## Crystals that contain tantalum and their longitudinal speed of sound and Poisson's ratio

The calculations cover 16 crystals that contain tantalum. They were run with PBE in GPAW. The table collects the resulting longitudinal speed of sound and Poisson's ratio. Mean atomic mass needs no calculation of the crystal. The formula fixes it.

```
crystal,structure,longitudinal speed of sound (km/s),Poisson's ratio,mean atomic mass (u)
Ta3Nb,Fm-3m,4.32,0.357,158.9
TaNb,CsCl type,4.48,0.373,136.9
TiTaGe2,Amm2,4.66,0.363,93.5
TaRuSb,half-Heusler,4.89,0.324,134.6
TiTaRu2,Heusler,5.33,0.358,107.7
TaGaC2,P6_3mc,5.40,0.325,68.7
TaCo2Ru,P4/mmm,5.79,0.284,100.0
TaAlRu2,Heusler,6.02,0.267,102.5
TaNbP2,Pc,6.35,0.253,84.0
TaSi2,I4/mmm,6.45,0.190,79.0
HfTaC2,P4/mmm,6.48,0.202,95.9
Ta3MoC4,Pm-3m,6.89,0.229,85.9
CaTa2O6,Fm-3m,7.23,0.274,55.3
ZrTa2B6,R-3m,7.53,0.197,57.6
TiTaC2,P4/mmm,7.73,0.201,63.2
Na2TaNbO6,P4/mmm,7.76,0.259,41.6
```

The Poisson's ratio and the longitudinal speed of sound tend to move in opposite directions. A higher Poisson's ratio mostly comes with a lower longitudinal speed of sound. Compare Na2TaNbO6 with TaSi2. The Poisson's ratio of Na2TaNbO6 is higher, 0.259 against 0.190. But the longitudinal speed of sound of Na2TaNbO6 is higher, 7.76 km/s against 6.45 km/s. The Poisson's ratio is highest for TaNb (0.373). It is lowest for TaSi2 (0.190).